## Table of density of states near the Fermi level and Fermi velocity for crystals of three elements

The table holds calculated density of states near the Fermi level and Fermi velocity. It covers 6 crystals of three elements. The calculations used PW91 in FLEUR. A relaxation with PBEsol preceded these calculations. The mean atomic mass is not a calculated result. It follows from the formula.

| crystal | structure | mean atomic mass (u) | DOS within 0.2 eV of the Fermi level (states/eV per atom) | mean Fermi velocity (×10⁵ m/s) |
|---|---|---|---|---|
| MgNiBi | half-Heusler | 97.33 | 0.477 | 6.8 |
| MgNi2Sn | Heusler | 65.10 | 0.486 | 6.7 |
| WMoC | P3m1 | 97.27 | 0.466 | 6.6 |
| LaPd2Si | R-3m | 94.96 | 0.517 | 5.7 |
| VZn2Au | P4/mmm | 94.67 | 0.587 | 4.1 |
| LiCdO2 | R-3m | 37.84 | 1.104 | 2.0 |

The Fermi velocity and the density of states near the Fermi level tend to move in opposite directions. A higher Fermi velocity usually comes with a lower density of states near the Fermi level. Compare MgNiBi and WMoC. The Fermi velocity of MgNiBi is higher: 6.8 ×10⁵ m/s against 6.6 ×10⁵ m/s. But its density of states near the Fermi level is higher: 0.477 states/eV per atom against 0.466 states/eV per atom. The density of states near the Fermi level ranges from 0.466 states/eV per atom for WMoC to 1.104 states/eV per atom for LiCdO2.